The table gives calculated values for 10 crystals of two elements. It shows the electron–phonon coupling constant and c-axis Drude plasma energy. We used PBEsol in the unnamed code for all of them.

```
crystal  structure  electron–phonon coupling λ  c-axis Drude plasma energy (eV)
Al3Cu       P4/mmm                        0.33                              8.3
In2Pt       I4/mcm                        0.47                              5.7
Ag2Sn         R-3m                        0.47                              7.1
Cu2Ru    CdI2 type                        0.47                              5.6
NbRe2    CdI2 type                        0.99                              8.3
Ta2Ru       I4/mmm                        1.73                              4.9
CuPt        P4/mmm                        0.28                              6.3
HfAl2       I4/mmm                        0.42                              4.3
SnAs          I4mm                        0.41                              3.3
Sc2O      I4_1/amd                        0.37                              3.5
```

The electron–phonon coupling constant is largest for Ta2Ru, at 1.73. It is smallest for CuPt, at 0.28. We see no clear link between the electron–phonon coupling constant and the c-axis Drude plasma energy here.